Oxygen-doped crystals that contain fluorine and their calculated gap between filled and empty levels, substitution energy, distance to the site's neighbours and change in volume per atom

Calculations with the unnamed plane-wave code at the PBEsol level yielded the gap between filled and empty levels, substitution energy, distance to the site's neighbours and change in volume per atom reported below for 6 oxygen-doped crystals that contain fluorine.

```
crystal	crystal structure	defect	gap between filled and empty levels (eV)	substitution energy (eV)	mean distance to neighbours (Å)	change in volume (%)
PH4F	P6_3mc	O-doped, cell of 36 atoms	1.52	1.985	0.98	0.9
CsHClF	Ima2	O-doped, cell of 32 atoms	1.12	2.106	1.03	-1.2
NiF2	rutile	O-doped, −0.8% biaxial strain in the (001) plane, cell of 24 atoms	0.15	1.597	1.85	-0.7
MgF2	rutile	O-doped, cell of 24 atoms	1.21	4.059	2.04	0.8
CaF2	fluorite	O-doped, cell of 48 atoms	0.00	4.606	2.37	0.3
PbClF	Pmmn	O-doped, −2% biaxial strain in the (100) plane, cell of 24 atoms	0.00	3.349	2.39	-0.4
```

The distance to the site's neighbours tends to decrease as the gap between filled and empty levels increases, so that crystals whose gap between filled and empty levels is larger mostly show a smaller distance to the site's neighbours. Not all pairs follow the trend. For O-doped MgF2, the gap between filled and empty levels is larger than for O-doped CsHClF (1.21 eV against 1.12 eV), while the distance to the site's neighbours of O-doped MgF2 (2.04 Å) is larger than that of O-doped CsHClF (1.03 Å).